A comparison of density, Poisson's ratio, Young's modulus and longitudinal speed of sound among crystals of space group Cm

The following table summarises calculated density, Poisson's ratio, Young's modulus and longitudinal speed of sound for 7 crystals of space group Cm, obtained with SevenNet-l3i5 in SevenNet.

| crystal | density (g/cm³) | Poisson's ratio | Young's modulus (GPa) | longitudinal speed of sound (km/s) |
|---|---|---|---|---|
| CoNiRu2 | 10.763 | 0.364 | 184 | 5.42 |
| Lu2AlGaO6 | 7.490 | 0.288 | 148 | 5.06 |
| MgZnSi2O6 | 4.088 | 0.362 | 131 | 7.37 |
| AlGa4SbP4 | 4.088 | 0.273 | 92 | 5.32 |
| SnSiO3 | 4.708 | 0.194 | 77 | 4.24 |
| HfSi5Ge6 | 4.871 | 0.332 | 66 | 4.52 |
| Pt3Te4Se2 | 8.867 | 0.271 | 29 | 2.01 |

Sorting the crystals by longitudinal speed of sound reveals a general tendency for the Poisson's ratio to be higher where the longitudinal speed of sound is higher. A counterexample is provided by AlGa4SbP4, whose longitudinal speed of sound of 5.32 km/s is higher than the 4.52 km/s of HfSi5Ge6, while its Poisson's ratio of 0.273 is lower than that of HfSi5Ge6, which is 0.332. For CoNiRu2 and AlGa4SbP4, the longitudinal speed of sound takes almost the same value (5.42 km/s and 5.32 km/s), whereas the Poisson's ratio clearly does not (0.364 and 0.273).